For 8 point defects in crystals that contain indium, the change in volume per atom, density of states near the Fermi level and distance to the site's neighbours given here were obtained from calculations with LDA, performed in the unnamed plane-wave code.

| crystal | crystal structure | defect | change in volume (%) | DOS within 0.4 eV of the Fermi level (states/eV per atom) | mean distance to neighbours (Å) |
|---|---|---|---|---|---|
| Al3GaIn2As6 | C2/m | Ge-doped, cell of 36 atoms | -0.702 | 0.4 | 2.84 |
| In2Au | antifluorite | Li-doped, cell of 24 atoms | -0.652 | 0.3 | 2.73 |
| InTe | I4/mmm | 25% P, +1% biaxial strain in the (001) plane | -4.910 | 0.4 | 2.94 |
| YIn3N4 | Pm-3m | Si-doped, cell of 32 atoms | 4.804 | 0.2 | 2.55 |
| Al2InBSb4 | R3m | Be-doped, cell of 32 atoms | 0.317 | 0.1 | 2.53 |
| Nb3In | Pm-3n | Hg-doped, cell of 32 atoms | -0.195 | 1.3 | 2.91 |
| GaInSbAs | R3m | Ge-doped, cell of 28 atoms | 0.855 | 0.2 | 2.63 |
| In | fcc | Cd-doped, cell of 27 atoms | -0.496 | 0.4 | 3.24 |

A larger change in volume per atom is, for the most part, accompanied by a smaller distance to the site's neighbours. One deviation concerns Hg-doped Nb3In and Li-doped In2Au. The change in volume per atom is larger for Hg-doped Nb3In, at -0.195 % against -0.652 %, but the distance to the site's neighbours of Hg-doped Nb3In, 2.91 Å, is larger than that of Li-doped In2Au, 2.73 Å. In the comparison of Cd-doped In with Ge-doped Al3GaIn2As6, the expected relation is again not observed: Cd-doped In shows the larger change in volume per atom (-0.496 % versus -0.702 %), and yet its distance to the site's neighbours of 3.24 Å is larger than the value of 2.84 Å for Ge-doped Al3GaIn2As6.